Using FLEUR MaX-R8.1 at the PBE level, we calculated the surface energy and density of states near the Fermi level of 9 films with (100) faces. The values are listed below.

```
crystal	crystal structure	film	surface energy (J/m²)	DOS within 0.2 eV of the Fermi level (states/eV per atom)
TaW(100)	Cmmm	11.3 Å	3.446	1.1
Ni4ReMo(100)	C2/m	11.5 Å	2.491	1.0
TiW(100)	P2_1/m	10.9 Å	2.433	1.3
FeNi(100)	P4/nmm	7.5 Å	2.390	1.1
TiSi(100)	Pnma	13.1 Å	2.332	0.5
TiNb(100)	Cmmm	6.5 Å	1.980	1.4
Zr2Zn(100)	I4/mmm	8.2 Å	1.664	1.2
CoNi3Pt2(100)	C2/m	12.8 Å	1.353	1.4
PtGe(100)	Pnma	8.7 Å	1.253	0.5
```

The highest surface energy here is that of TaW(100), 3.446 J/m², and the lowest is found for PtGe(100), 1.253 J/m². No clear trend links the surface energy to the density of states near the Fermi level in these results.